The calculations used PBE in GPAW and cover 10 crystals that contain lead. For each, the table gives the mean nearest-neighbour distance and effective hole mass.

```
crystal,mean nearest-neighbour distance (Å),hole mass (mₑ)
HfAl2PbO6 (R32),1.9919,1.3
SiGePb2C4 (P3m1),2.0294,0.2
MgSn2PbO6 (R3),2.1235,2.0
SrTi2PbO6 (P4/mmm),2.1402,0.5
SnPbO3 (R32),2.1785,1.0
Pb2O3 (P2_1/c),2.2063,2.6
CuPbOF (P4/nmm),2.3423,2.9
CsPbCl2F (Cmmm),2.8704,0.3
Pb6Te2Se3S (Cm),2.9580,0.4
Ba3PbTe4 (Pm-3m),3.4854,0.4
```

We find no clear link between the mean nearest-neighbour distance and the effective hole mass in this set. The largest effective hole mass in the table belongs to CuPbOF, at 2.9 mₑ, and the smallest effective hole mass to SiGePb2C4, at 0.2 mₑ.